### Minimum direct gaps of crystals of four elements, a worked exercise

Consider the following 21 crystals of four elements. Their minimum direct gaps were calculated using VASP at the LDA level, and the results are given in the table. All geometries were taken from earlier relaxations with r2SCAN+D3(BJ). The mean atomic mass column is obtained from the formula alone, not from the computed results.

| crystal | structure | mean atomic mass (u) | minimum direct gap (eV) |
|---|---|---|---|
| H6C6Br3N | P2_1/m | 20.74 | 3.36 |
| W2Mo2Se3S5 | Cm | 79.73 | 1.51 |
| Ga4In2Se3S3 | Cm | 70.14 | 0.78 |
| GeSn2Se5S | Cm | 81.89 | 0.42 |
| AlGa2BN4 | Pmm2 | 29.16 | 2.41 |
| AlB3PN3 | Pmm2 | 16.55 | 1.48 |
| SeC2S2N2 | Pnma | 27.88 | 2.18 |
| Sb4Te3Se2S | Cm | 105.98 | 0.19 |
| H15C14SO | P-1 | 7.46 | 0.75 |
| GaInSeS | P-6m2 | 73.89 | 0.61 |
| WMoSeS3 | Cm | 75.82 | 1.57 |
| Ga6In2Te3Se5 | P3m1 | 89.10 | 0.29 |
| AlGa2BP4 | Pmm2 | 37.64 | 1.52 |
| Ti4BrN4Cl3 | Fmm2 | 36.15 | 0.49 |
| BiSbTe2Se | Cm | 132.98 | 0.40 |
| Al2GaB3N6 | P-6m2 | 20.01 | 1.66 |
| AlB3AsN3 | Pmm2 | 22.04 | 0.79 |
| Sb6Te4Se4S | Cm | 105.93 | 0.26 |
| ZrHf2SeS5 | P3m1 | 76.39 | 0.98 |
| ZrHf2TiS8 | P2/m | 62.71 | 0.52 |
| GaIn3Se3S | P3m1 | 85.39 | 0.35 |

Crystals with a larger minimum direct gap tend, on the whole, to have a lower mean atomic mass. Compare W2Mo2Se3S5 with Ti4BrN4Cl3. The minimum direct gap of W2Mo2Se3S5 is larger (1.51 eV against 0.49 eV), while its mean atomic mass is higher (79.73 u against 36.15 u). A further case runs against the trend. For WMoSeS3 the minimum direct gap is 1.57 eV and for H15C14SO it is 0.75 eV, so WMoSeS3 has the larger minimum direct gap. Even so, the mean atomic mass of WMoSeS3, 75.82 u, is higher than the 7.46 u of H15C14SO. The largest minimum direct gap in the table belongs to H6C6Br3N, at 3.36 eV, and the smallest to Sb4Te3Se2S, at 0.19 eV. If we group together the 3 crystals that contain carbon, their minimum direct gaps average 2.10 eV. The other crystals average 0.90 eV.